### Density of states near the Fermi level and Fermi velocity of crystals that contain palladium

The values in the following table, the density of states near the Fermi level and Fermi velocity of 16 crystals that contain palladium, were obtained from PBEsol calculations in GPAW. The column with the mean atomic mass comes from the formula of each crystal, not from the calculations.

| crystal | mean atomic mass (u) | DOS within 0.2 eV of the Fermi level (states/eV per atom) | mean Fermi velocity (×10⁵ m/s) |
|---|---|---|---|
| PdSi (Pmmn) | 67.25 | 0.248 | 7.20 |
| Cu3Pd (Pmmm) | 74.26 | 0.314 | 7.73 |
| InAuPdSb (P3m1) | 134.99 | 0.353 | 8.47 |
| AuPd2Bi (Heusler) | 154.70 | 0.366 | 7.90 |
| Al2Pd (antifluorite) | 53.46 | 0.384 | 10.57 |
| LiPd2Sn (Heusler) | 84.62 | 0.398 | 8.63 |
| LiPdSn2 (Heusler) | 87.69 | 0.456 | 7.77 |
| PdBi (rock salt) | 157.70 | 0.509 | 10.69 |
| PdPtBiSb (P3m1) | 158.06 | 0.528 | 7.24 |
| AgAuPd2 (Pmm2) | 129.42 | 0.547 | 5.19 |
| FePdPt2 (Pmmm) | 138.11 | 0.930 | 3.70 |
| TiZnPd2 (P4/mmm) | 81.52 | 0.936 | 2.65 |
| AuPd (NiAs type) | 151.69 | 1.077 | 3.30 |
| CoPd (R-3m) | 82.68 | 1.082 | 3.56 |
| CoNiPd2 (Cm) | 82.62 | 1.139 | 2.72 |
| Ni3Pd (Pmmm) | 70.62 | 1.625 | 2.25 |

The highest density of states near the Fermi level belongs to Ni3Pd (1.625 states/eV per atom) and the lowest to PdSi (0.248 states/eV per atom). The Fermi velocity and the density of states near the Fermi level largely run against each other: a higher Fermi velocity usually comes with a lower density of states near the Fermi level. One exception is PdBi, which has a higher Fermi velocity than PdSi (10.69 ×10⁵ m/s against 7.20 ×10⁵ m/s) but a higher density of states near the Fermi level (0.509 states/eV per atom against 0.248 states/eV per atom).